For 11 point defects in crystals that contain germanium, the table lists change in volume per atom, maximum gap near the Fermi level and distance to the site's neighbours. These are calculated values, obtained with r2SCAN in the unnamed code.

```
crystal     crystal structure                      defect  change in volume (%)  max. gap near the Fermi level (eV)  mean distance to neighbours (Å)
Ge2SnTe2Se                 Cm  Ga-doped, cell of 24 atoms                  -2.4                                0.36                           3.0269
Mg2Ge            antifluorite  Bi-doped, cell of 48 atoms                   1.5                                0.38                           2.9106
GeSb2Te4                  R3m   P-doped, cell of 28 atoms                  -3.4                                0.25                           2.6365
Si9Ge5                    R3m  Sb-doped, cell of 42 atoms                   1.0                                0.74                           2.5926
SiGe              zinc blende  Sb-doped, cell of 32 atoms                   1.2                                0.70                           2.5780
CdGeP2                  I-42d  Si-doped, cell of 32 atoms                   0.6                                0.75                           2.4904
ZnGeP2                  I-42d  Ag-doped, cell of 40 atoms                   0.6                                1.26                           2.4312
ZnCu2GeS4              Pmn2_1                      25% Ga                   1.1                                0.51                           2.3040
Si7Ge3                     Cm   B-doped, cell of 30 atoms                  -3.1                                0.81                           2.0773
Ge3N4                    P31c   C-doped, cell of 28 atoms                   1.1                                1.19                           1.8954
Si3GeO8                    C2  Al-doped, cell of 48 atoms                   1.8                                5.32                           1.7337
```

On the whole, crystals with a larger distance to the site's neighbours have a smaller maximum gap near the Fermi level, though not without exceptions. The trend breaks down for Sb-doped Si9Ge5 and ZnCu2GeS4 with 25% Ga. Although Sb-doped Si9Ge5 has the larger distance to the site's neighbours of the two (2.5926 Å and 2.3040 Å), its maximum gap near the Fermi level is larger than that of ZnCu2GeS4 with 25% Ga (0.74 eV and 0.51 eV). There's a further case with Ag-doped ZnGeP2 and B-doped Si7Ge3. Of the two, Ag-doped ZnGeP2 has the larger distance to the site's neighbours, 2.4312 Å compared with 2.0773 Å, but its maximum gap near the Fermi level of 1.26 eV is larger than the 0.81 eV of B-doped Si7Ge3.